Band gaps of crystals of space group Fm-3m

Listed here are 7 crystals of space group Fm-3m with their band gaps, calculated with BLYP in SIESTA. The crystal structures had been relaxed beforehand with r2SCAN. The mean atomic mass is not a calculated result. It follows from the formula.

| crystal | mean atomic mass (u) | band gap (eV) |
|---|---|---|
| Ba2TaGaO6 | 62.1 | 3.96 |
| Ba2TaAlO6 | 57.9 | 3.63 |
| Ba2TaBiO6 | 76.1 | 2.79 |
| Na2TaNbO6 | 41.6 | 1.88 |
| Ba2TaFeO6 | 60.7 | 0.20 |
| Ba2TiTaO6 | 59.9 | 0.00 |
| Ba2WMoO6 | 65.0 | 0.00 |

Across the table, the mean atomic mass does not predict the band gap in any clear way.

Calculations of this kind do not establish that all these crystals can be made. Some of them exist only on paper.